We run PBEsol calculations in the unnamed code on 7 crystals of space group Fmm2 that contain tin and collect their bulk modulus, longitudinal speed of sound, lattice parameter b and Debye temperature in the table below.

| crystal | bulk modulus (GPa) | longitudinal speed of sound (km/s) | b (Å) | elastic Debye temperature (K) |
|---|---|---|---|---|
| Ge3Sn | 53.7 | 4.171 | 9.9736 | 252.41 |
| Si2GeSn | 64.2 | 5.130 | 9.6849 | 317.64 |
| Si3Sn | 69.2 | 5.820 | 9.6127 | 366.28 |
| Al3Cu2Sn | 101.3 | 5.480 | 8.7072 | 402.01 |
| Co2Sn3Pb | 108.5 | 4.185 | 9.0317 | 287.46 |
| SiGe4Sn3C8 | 167.6 | 7.363 | 6.6662 | 625.88 |
| Si3Ge4SnC8 | 191.1 | 8.664 | 6.4319 | 776.61 |

The lattice parameter b runs from 6.4319 Å for Si3Ge4SnC8 up to 9.9736 Å for Ge3Sn. When the bulk modulus goes up, the lattice parameter b mostly goes down. Compare Co2Sn3Pb with Al3Cu2Sn. With 108.5 GPa against 101.3 GPa, Co2Sn3Pb has the higher bulk modulus, yet its lattice parameter b of 9.0317 Å comes out larger than the 8.7072 Å we find for Al3Cu2Sn.